Calculated density of states near the Fermi level and mean nearest-neighbour distance of crystals that contain cobalt

Listed below are the density of states near the Fermi level and mean nearest-neighbour distance of 14 crystals that contain cobalt. All values were obtained from calculations with PBEsol in GPAW 26.7.0.

| crystal | structure | DOS within 0.2 eV of the Fermi level (states/eV per atom) | mean nearest-neighbour distance (Å) |
|---|---|---|---|
| Co3Ir | Cu3Au type | 1.54 | 2.517 |
| MnCoNi | I4mm | 1.54 | 2.397 |
| Fe2CoNi | Heusler | 1.45 | 2.435 |
| ScTiCo4 | F-43m | 1.10 | 2.488 |
| Fe3CoNiPt | P4mm | 0.97 | 2.482 |
| BaIn2CoAg | I4mm | 0.95 | 2.759 |
| MnCo | CsCl type | 0.90 | 2.439 |
| Ta3Co3SiGe2 | P-6 | 0.81 | 2.429 |
| CdCoSe2 | R3m | 0.67 | 2.395 |
| CoAgBr2 | R3m | 0.65 | 2.443 |
| CoW2B2 | Immm | 0.48 | 2.091 |
| CoPdSiGe | Pm | 0.32 | 2.336 |
| CoPtSiGe | Pm | 0.26 | 2.334 |
| Co2NiSi6 | P-3m1 | 0.23 | 2.291 |

Crystals with a larger mean nearest-neighbour distance mostly have a higher density of states near the Fermi level as well. This does not hold for BaIn2CoAg and MnCoNi. The mean nearest-neighbour distance of BaIn2CoAg is larger (2.759 Å against 2.397 Å), but its density of states near the Fermi level is lower (0.95 states/eV per atom against 1.54 states/eV per atom). A similar mean nearest-neighbour distance does not imply a similar density of states near the Fermi level: Fe2CoNi and MnCo, at 2.435 Å and 2.439 Å, have a density of states near the Fermi level of 1.45 states/eV per atom and 0.90 states/eV per atom respectively. It cannot be concluded from these calculations that all of the crystals listed can be made, since some exist only on paper.